## Surface energy and mean nearest-neighbour distance for a set of films that contain tin

Here we collect calculated surface energy and mean nearest-neighbour distance for 8 films that contain tin. The calculations used SevenNet-l3i5 and were run in SevenNet 0.13.0.

| crystal | crystal structure | film | surface energy (J/m²) | mean nearest-neighbour distance (Å) |
|---|---|---|---|---|
| ZnCdNiSn(11-20) | P3m1 | 4.2 Å | 0.69 | 2.52 |
| Ti3Sn2Sb2(001) | C2/m | 16.1 Å | 1.00 | 2.80 |
| BaSn(001) | Cmcm | 9.5 Å | 0.31 | 3.32 |
| NaSnS2(11-20) | R-3m | 7.7 Å | 0.06 | 2.60 |
| AuPdSn2(10-10) | P-3m1 | 3.7 Å | 0.45 | 2.72 |
| Si4Ge2SnC3(11-20) | R3m | 5.3 Å | 0.74 | 2.02 |
| SnPbTeS(11-20) | R3m | 8.6 Å | 0.15 | 2.77 |
| SnTe(001) | rock salt | 19.2 Å | 0.15 | 3.05 |

Looking at the mean nearest-neighbour distance column, the largest value is 3.32 Å for BaSn(001) and the smallest is 2.02 Å for Si4Ge2SnC3(11-20). Sorting the table by surface energy does not bring the mean nearest-neighbour distance into any recognizable order.